This table holds calculated density and volume per atom of 10 crystals of the Cu3Au type. Method: PBE, program: VASP 6.6.1.

```
crystal	density (g/cm³)	volume per atom (Å³)
CaMn3	4.7	17.96
Rb3Ag	2.6	57.76
CsCl3	3.1	31.54
ZnW3	16.4	15.57
InH3	5.5	8.90
Sr3Ru	4.6	32.67
Ba3Lu	4.8	51.09
Ag3Au	12.1	17.80
Cr3W	10.8	13.10
AlNi3	7.4	11.33
```

Of all crystals here, Rb3Ag has the largest volume per atom and InH3 the smallest. Crystals with a higher density mostly have a smaller volume per atom. Compare ZnW3 and InH3: the density is higher for ZnW3 (16.4 g/cm³, against 5.5 g/cm³), but the volume per atom is larger (15.57 Å³, against 8.90 Å³). The denser crystal is ZnW3, despite its larger volume per atom. Its mean atomic mass of 154.2 u, against 29.5 u for InH3, outweighs the extra volume.

Densities from PBE are usually slightly too low, because its volumes are slightly larger than measured.